Computed electron affinity and minimum direct gap of films with (10-10) faces

The table lists the electron affinity and minimum direct gap of 9 films with (10-10) faces. I calculated all values with PBE+D3 in SIESTA 5.4.2. For the structures, I used the result of a relaxation with PBEsol done before these runs.

| crystal | crystal structure | film | electron affinity (eV) | minimum direct gap (eV) |
|---|---|---|---|---|
| Ga4InN5(10-10) | – | 14 Å, In at the surface | 3.94 | 0.63 |
| CdTe(10-10) | P3_121 | 9.1 Å | 4.18 | 0.73 |
| AlInO3(10-10) | P6_3/mmc | 11.3 Å | 4.22 | 1.44 |
| GaP(10-10) | wurtzite | 13.3 Å | 3.70 | 1.54 |
| GaN(10-10) | – | 14 Å, Ga at the surface | 3.85 | 1.76 |
| AlGa4N5(10-10) | – | 14 Å, Al at the surface | 3.55 | 1.90 |
| Ga4BN5(10-10) | – | 14 Å, B at the surface | 3.92 | 1.97 |
| AlN(10-10) | wurtzite | 13.5 Å | 2.79 | 2.91 |
| SiC(10-10) | wurtzite | 8.0 Å, H-capped | 2.03 | 3.19 |

Crystals with a larger minimum direct gap mostly have a smaller electron affinity. The tendency does not hold for AlInO3(10-10) and Ga4InN5(10-10). With 1.44 eV against 0.63 eV, AlInO3(10-10) has the larger minimum direct gap, but its electron affinity, 4.22 eV, is larger than that of Ga4InN5(10-10), 3.94 eV. Another exception concerns Ga4BN5(10-10) and GaP(10-10): Ga4BN5(10-10) has the larger minimum direct gap (1.97 eV against 1.54 eV), yet its electron affinity of 3.92 eV is larger than the 3.70 eV of GaP(10-10).